We run HSE06 calculations in VASP 6.6.1 on 14 films that contain germanium and collect their minimum direct gap, ionisation energy and electron affinity in the table below. The geometry comes from another method: we relax each crystal structure with r2SCAN before computing anything else.

<table>
<tr><th>crystal</th><th>crystal structure</th><th>film</th><th>minimum direct gap (eV)</th><th>ionisation energy (eV)</th><th>electron affinity (eV)</th></tr>
<tr><td>Ca2Ge(010)</td><td>Pnma</td><td>7.2 Å</td><td>0.4</td><td>3.37</td><td>3.00</td></tr>
<tr><td>Sc2GeTe3Se(010)</td><td>Imm2</td><td>8.7 Å</td><td>1.2</td><td>4.80</td><td>3.88</td></tr>
<tr><td>GeSnSb2Te5(010)</td><td>Cm</td><td>12.4 Å</td><td>0.9</td><td>4.80</td><td>3.93</td></tr>
<tr><td>Ge2TeSe(010)</td><td>Cm</td><td>6.1 Å</td><td>1.3</td><td>5.35</td><td>4.16</td></tr>
<tr><td>ZnCu2GeSe2S2(110)</td><td>Pmn2_1</td><td>10.0 Å</td><td>2.1</td><td>5.62</td><td>3.51</td></tr>
<tr><td>CdGeAs2(110)</td><td>I-42d</td><td>4.3 Å</td><td>1.6</td><td>5.72</td><td>4.16</td></tr>
<tr><td>MgGeP2(010)</td><td>Pna2_1</td><td>8.2 Å</td><td>2.3</td><td>5.98</td><td>3.82</td></tr>
<tr><td>ZnGeN2(11-20)</td><td>R3m</td><td>8.0 Å</td><td>1.4</td><td>6.11</td><td>4.69</td></tr>
<tr><td>GeSn2N4(010)</td><td>P2_1/m</td><td>8.3 Å</td><td>1.1</td><td>6.35</td><td>5.27</td></tr>
<tr><td>Ag2HgGeSe4(100)</td><td>I-42m</td><td>11.8 Å</td><td>1.6</td><td>6.49</td><td>5.01</td></tr>
<tr><td>ThGeO4(001)</td><td>I4_1/a</td><td>8.6 Å</td><td>5.6</td><td>7.85</td><td>2.29</td></tr>
<tr><td>TiGeO4(010)</td><td>Cmmm</td><td>9.6 Å</td><td>2.3</td><td>8.53</td><td>6.22</td></tr>
<tr><td>ZrGeO4(010)</td><td>P2_1/c</td><td>4.7 Å</td><td>4.6</td><td>8.61</td><td>4.03</td></tr>
<tr><td>GeO2(001)</td><td>P4_12_12</td><td>10.8 Å</td><td>3.9</td><td>9.18</td><td>5.24</td></tr>
</table>

If we compare any two crystals, the one with the larger minimum direct gap most often has the higher ionisation energy as well. Compare ZnCu2GeSe2S2(110) with GeSn2N4(010). With 2.1 eV against 1.1 eV, ZnCu2GeSe2S2(110) has the larger minimum direct gap, yet its ionisation energy of 5.62 eV comes out lower than the 6.35 eV we find for GeSn2N4(010). The minimum direct gap runs from 0.4 eV for Ca2Ge(010) up to 5.6 eV for ThGeO4(001). Group the 4 crystals that contain oxygen together, and their mean minimum direct gap comes to 4.1 eV. The rest come to 1.4 eV.